Below are the substitution energy and gap between filled and empty levels of 10 antimony-doped crystals that contain phosphorus. All values come from PBEsol calculations run in Quantum ESPRESSO.

```
crystal     crystal structure                      defect  substitution energy (eV)  gap between filled and empty levels (eV)
NaPN2                   I-42d  Sb-doped, cell of 32 atoms                      4.20                                     3.458
MgCdSn2P4                 I-4  Sb-doped, cell of 32 atoms                      2.30                                     0.000
AlGaIn3P5                 R3m  Sb-doped, cell of 40 atoms                      1.98                                     0.000
AlP                  wurtzite  Sb-doped, cell of 36 atoms                      1.36                                     1.639
AlGaInP3                 Imm2  Sb-doped, cell of 30 atoms                      1.01                                     1.297
GaP               zinc blende  Sb-doped, cell of 32 atoms                      0.99                                     1.220
Al4Ga2As5P                 Cm  Sb-doped, cell of 36 atoms                      0.85                                     0.868
Ga4AsP3                 P-43m  Sb-doped, cell of 32 atoms                      0.78                                     0.940
Al2GaIn2P5                R3m  Sb-doped, cell of 30 atoms                      0.71                                     1.171
Ga5As4P                   R3m  Sb-doped, cell of 30 atoms                      0.63                                     0.433
```

Averaged over the 7 crystals that contain gallium, the gap between filled and empty levels is 0.847 eV, compared with 1.699 eV for all others. In this table, substitution energy and gap between filled and empty levels show no clear relation to each other.

Each defect is neutral, and its energy is for atoms exchanged with the pure elements.